# Crystals that contain strontium: effective electron mass and band gap

Calculations with r2SCAN in the unnamed plane-wave code gave the effective electron mass and band gap shown here for 7 crystals that contain strontium. All structures had been relaxed with PBEsol before these calculations.

| crystal | electron mass (mₑ) | band gap (eV) |
|---|---|---|
| SrAgAs (P4_2/mmc) | 0.18 | 0.69 |
| Sr2ZnH6 (I4/mmm) | 0.43 | 1.75 |
| SrSc2SnO6 (R32) | 0.46 | 1.90 |
| BaSrZrSnO6 (P4_2/m) | 0.50 | 4.79 |
| Ba3SrZr2Hf2O12 (I4mm) | 0.52 | 3.94 |
| SrSc2ZrO6 (R32) | 0.76 | 3.72 |
| SrSc2ZrO6 (Pmc2_1) | 1.51 | 4.10 |

Where the effective electron mass is larger, the band gap is mostly larger as well. The tendency does not hold in every case. Compare SrSc2ZrO6 (R32) and BaSrZrSnO6: the former has the larger effective electron mass (0.76 mₑ against 0.50 mₑ), but its band gap is smaller (3.72 eV against 4.79 eV). Not all of the crystals listed are necessarily obtainable, and calculations of this kind cannot decide this. Some exist only on paper.